# Crystals of space group P2/m: lattice parameter b and maximum atomic spin moment

The following values of lattice parameter b and maximum atomic spin moment were obtained by calculation for 15 crystals of space group P2/m. All calculations used rev-vdW-DF2 as implemented in VASP.

```json
[
  {"crystal": "MnCdCl4", "b (Å)": 3.7540, "max. spin moment of an atom (μB)": 4.4},
  {"crystal": "MnZnBr4", "b (Å)": 3.7893, "max. spin moment of an atom (μB)": 4.4},
  {"crystal": "NbFeSe2O2", "b (Å)": 3.1594, "max. spin moment of an atom (μB)": 2.8},
  {"crystal": "VCrTe4", "b (Å)": 3.7206, "max. spin moment of an atom (μB)": 2.7},
  {"crystal": "TaCrTe4", "b (Å)": 3.7304, "max. spin moment of an atom (μB)": 2.7},
  {"crystal": "NbCrSe2S2", "b (Å)": 3.3987, "max. spin moment of an atom (μB)": 2.4},
  {"crystal": "CoNiBr4", "b (Å)": 3.6115, "max. spin moment of an atom (μB)": 2.4},
  {"crystal": "VMoCl4", "b (Å)": 3.2904, "max. spin moment of an atom (μB)": 2.0},
  {"crystal": "VPtTe4", "b (Å)": 3.8676, "max. spin moment of an atom (μB)": 1.6},
  {"crystal": "HfVTe4", "b (Å)": 3.7906, "max. spin moment of an atom (μB)": 1.4},
  {"crystal": "VPtTe2S2", "b (Å)": 3.3766, "max. spin moment of an atom (μB)": 1.4},
  {"crystal": "NbFeTe4", "b (Å)": 3.6559, "max. spin moment of an atom (μB)": 0.8},
  {"crystal": "TaFeTe4", "b (Å)": 3.6799, "max. spin moment of an atom (μB)": 0.8},
  {"crystal": "VSnSe4", "b (Å)": 3.5694, "max. spin moment of an atom (μB)": 0.7},
  {"crystal": "Ti2VMoSe8", "b (Å)": 3.4147, "max. spin moment of an atom (μB)": 0.6}
]
```

Although MnZnBr4 and HfVTe4 are close in lattice parameter b, at 3.7893 Å and 3.7906 Å, their maximum atomic spin moment is 4.4 μB and 1.4 μB respectively. The values of the lattice parameter b and of the maximum atomic spin moment appear unrelated in this table. The 7 crystals that contain vanadium have a mean maximum atomic spin moment of 1.5 μB. The others have a mean of 2.6 μB.